The table covers 7 films that contain nitrogen. Each row gives the ionisation energy and minimum direct gap as calculated with r2SCAN+D3(BJ) in GPAW. These runs start from structures that had already been relaxed with PBE.

| crystal | crystal structure | film | ionisation energy (eV) | minimum direct gap (eV) |
|---|---|---|---|---|
| Al2GaP2N(100) | I-4m2 | 7.3 Å | 5.200 | 1.3 |
| GaAlN2(11-20) | P3m1 | 7.9 Å | 5.926 | 2.5 |
| GaN(001) | rock salt | 8.5 Å | 4.904 | 2.0 |
| SiGeN2O(100) | P2_1 | 9.7 Å | 7.019 | 3.5 |
| AlN(110) | zinc blende | 4.7 Å | 5.372 | 2.7 |
| InN(11-20) | wurtzite | 9.0 Å | 5.495 | 0.6 |
| Al5In2N7(0001) | – | 15 Å, In at the surface | 2.566 | 0.5 |

The minimum direct gap ranges from 0.5 eV for Al5In2N7(0001) up to 3.5 eV for SiGeN2O(100). There is a tendency for the minimum direct gap to be larger where the ionisation energy is higher. An exception to this is InN(11-20) compared with GaN(001). Its ionisation energy is higher (5.495 eV against 4.904 eV), and still its minimum direct gap (0.6 eV) is smaller than that of GaN(001) (2.0 eV).